I ran PBE calculations in the unnamed plane-wave code for 6 point defects in crystals that contain arsenic, and the table below gives the maximum shift of a host atom, outward shift of the neighbours and gap between filled and empty levels that came out of them.

| crystal | crystal structure | defect | max. shift of a host atom (Å) | mean outward shift of neighbours (Å) | gap between filled and empty levels (eV) |
|---|---|---|---|---|---|
| Al2Ga3SbAs4 | Imm2 | Ga-on-Al antisite (next to 2 As and 2 Sb), cell of 30 atoms | 0.0 | 0.00 | 0.30 |
| Nb6AsP5 | C2 | Nb vacancy (site 1 of 4), cell of 35 atoms | 0.1 | -0.01 | 0.00 |
| Ga3InSb3As | Amm2 | Ga vacancy (next to 2 As and 2 Sb), cell of 31 atoms | 0.3 | -0.15 | 0.00 |
| Al6GaAs2P5 | R3m | As-on-P antisite (site 1 of 5), cell of 42 atoms | 0.1 | 0.06 | 1.30 |
| Mg6BiSbAs2 | Fmm2 | Mg vacancy (10-fold site), cell of 29 atoms | 0.5 | -0.04 | 0.32 |
| GaInAs2 | R3m | As vacancy (next to 1 Ga and 3 In), cell of 31 atoms | 0.3 | -0.16 | 0.00 |

The gap between filled and empty levels and the outward shift of the neighbours broadly go together here, so that a larger gap between filled and empty levels usually comes with a larger outward shift of the neighbours. Not every pair fits, though. The Mg vacancy in Mg6BiSbAs2 has a gap between filled and empty levels of 0.32 eV and the Ga-on-Al antisite in Al2Ga3SbAs4 one of 0.30 eV, so the Mg vacancy in Mg6BiSbAs2 is the one with the larger gap between filled and empty levels, and still its outward shift of the neighbours of -0.04 Å is smaller than the 0.00 Å of the Ga-on-Al antisite in Al2Ga3SbAs4.